For 7 point defects in crystals that contain selenium, we calculated outward shift of the neighbours and maximum shift of a host atom with GFN1-xTB in tblite 0.8.0. The results are in the table.

```
crystal	crystal structure	defect	mean outward shift of neighbours (Å)	max. shift of a host atom (Å)
PtSe2	CdI2 type	Pt vacancy, +1.5% biaxial strain in the (0001) plane, cell of 26 atoms	0.11	0.56
Zr2CuSe4	spinel	Zr vacancy, cell of 27 atoms	0.02	0.26
CdPb3Te2Se2	R-3m	Pb-on-Cd antisite, cell of 32 atoms	-0.01	0.04
W2Mo2SeS7	Pm	W-on-Mo antisite (next to 5 S and 1 Se), cell of 24 atoms	-0.03	0.03
WSeS	–	S vacancy, sheet, cell of 35 atoms	-0.06	0.16
ZrSe2	CdI2 type	Se-on-Zr antisite, +0.75% biaxial strain in the (0001) plane, cell of 27 atoms	-0.09	0.09
TaMo3Se8	–	Se vacancy (site 4 of 4), sheet, cell of 35 atoms	-0.11	0.28
```

Knowing the maximum shift of a host atom of a crystal here does not tell much about its outward shift of the neighbours. Of all crystals here, the Pt vacancy in PtSe2 has the largest outward shift of the neighbours (0.11 Å) and the Se vacancy in TaMo3Se8 the smallest outward shift of the neighbours (-0.11 Å).